The table below gives the effective hole mass, mean nearest-neighbour distance and minimum direct gap of 10 crystals of space group P6_3/mmc that contain sulfur, all calculated with r2SCAN in VASP 6.6.1.

| crystal | hole mass (mₑ) | mean nearest-neighbour distance (Å) | minimum direct gap (eV) |
|---|---|---|---|
| GaInS3 | 0.122 | 2.46 | 0.34 |
| BaPdS3 | 0.744 | 2.59 | 0.58 |
| GaCuS2 | 0.644 | 2.21 | 0.90 |
| BaPtS3 | 0.790 | 2.59 | 1.15 |
| NaS | 1.021 | 2.51 | 1.65 |
| LiNbS2 | 0.609 | 2.52 | 1.66 |
| PbS | 0.295 | 2.89 | 1.73 |
| ScTlS2 | 0.348 | 2.75 | 2.00 |
| Cs3CuS | 3.415 | 3.47 | 2.02 |
| Cs3AuS | 3.561 | 3.44 | 2.09 |

The mean nearest-neighbour distance is largest for Cs3CuS (3.47 Å) and smallest for GaCuS2 (2.21 Å). On the whole, the minimum direct gap is larger where the mean nearest-neighbour distance is larger. Compare BaPdS3 with NaS: mean nearest-neighbour distance 2.59 Å against 2.51 Å, minimum direct gap 0.58 eV against 1.65 eV. The mean nearest-neighbour distance of BaPdS3 is larger, and still its minimum direct gap is smaller.